We take 11 crystals that contain oxygen and compare their band gap and volume per atom, calculated with PBE using the unnamed plane-wave code. The mean atomic mass column comes from the formula alone, not from the calculations.

```json
[
  {"crystal": "LaLuO3", "structure": "P3m1", "band gap (eV)": 4.1, "mean atomic mass (u)": 72.4, "volume per atom (Å³)": 14.9},
  {"crystal": "LaScO3", "structure": "P3m1", "band gap (eV)": 3.5, "mean atomic mass (u)": 46.4, "volume per atom (Å³)": 14.2},
  {"crystal": "LuTaO4", "structure": "P1", "band gap (eV)": 3.2, "mean atomic mass (u)": 70.0, "volume per atom (Å³)": 12.9},
  {"crystal": "CsLaZrHfO6", "structure": "Cm", "band gap (eV)": 3.1, "mean atomic mass (u)": 63.8, "volume per atom (Å³)": 14.8},
  {"crystal": "Ba4Zr2HfPbO12", "structure": "I4/mmm", "band gap (eV)": 2.3, "mean atomic mass (u)": 65.5, "volume per atom (Å³)": 15.3},
  {"crystal": "ZrWO5", "structure": "C2", "band gap (eV)": 1.6, "mean atomic mass (u)": 50.7, "volume per atom (Å³)": 14.7},
  {"crystal": "Zn5CdO6", "structure": "P3m1", "band gap (eV)": 0.3, "mean atomic mass (u)": 44.6, "volume per atom (Å³)": 13.0},
  {"crystal": "LuAgSO", "structure": "I-4m2", "band gap (eV)": 0.0, "mean atomic mass (u)": 82.7, "volume per atom (Å³)": 17.7},
  {"crystal": "SrCa2Cu3O6", "structure": "Cmmm", "band gap (eV)": 0.0, "mean atomic mass (u)": 37.9, "volume per atom (Å³)": 12.5},
  {"crystal": "Ba6GaBiO2", "structure": "P4/mmm", "band gap (eV)": 0.0, "mean atomic mass (u)": 113.5, "volume per atom (Å³)": 32.8},
  {"crystal": "InCuO2", "structure": "P4mm", "band gap (eV)": 0.0, "mean atomic mass (u)": 52.6, "volume per atom (Å³)": 13.3}
]
```

Ba6GaBiO2 has the largest volume per atom in the table, 32.8 Å³, while SrCa2Cu3O6 has the smallest, 12.5 Å³. On the whole, the crystals with a higher mean atomic mass are also the ones with a larger volume per atom. LuTaO4 breaks this: its mean atomic mass is higher than that of ZrWO5, 70.0 u against 50.7 u, yet its volume per atom is smaller, 12.9 Å³ against 14.7 Å³.